## Computed density and band gap of crystals that contain oxygen

Below are 13 crystals that contain oxygen. For each one, the table shows the density and band gap that come out of our PBEsol calculations in GPAW 26.7.0.

| crystal | structure | density (g/cm³) | band gap (eV) |
|---|---|---|---|
| HfAl2PbO6 | P4/mmm | 8.76 | 2.2 |
| NbBiO4 | P-4m2 | 8.28 | 0.5 |
| SrHfNbPbO6 | F-43m | 8.15 | 0.0 |
| TiWO4 | I-4m2 | 7.57 | 0.0 |
| ZrSnO4 | P-4m2 | 6.72 | 1.9 |
| Ba2NbFeO6 | Fm-3m | 6.53 | 0.0 |
| VTeO | Pmn2_1 | 6.43 | 0.0 |
| Ti2VWO8 | Cmm2 | 6.04 | 0.0 |
| Cu2GeO4 | I4_1/amd | 5.70 | 0.0 |
| MgZnSnO4 | Imma | 5.67 | 0.9 |
| YGaO3 | P6_3/mmc | 5.52 | 2.4 |
| Si3SnO8 | Immm | 5.10 | 3.6 |
| Na2PIO8 | P3 | 1.58 | 0.0 |

HfAl2PbO6 has the highest density in the table, 8.76 g/cm³, and Na2PIO8 has the lowest, 1.58 g/cm³. In this table, band gap and density don't track each other in any clear way. Group the 3 crystals that contain niobium together, and their mean density comes to 7.65 g/cm³. The rest come to 5.91 g/cm³.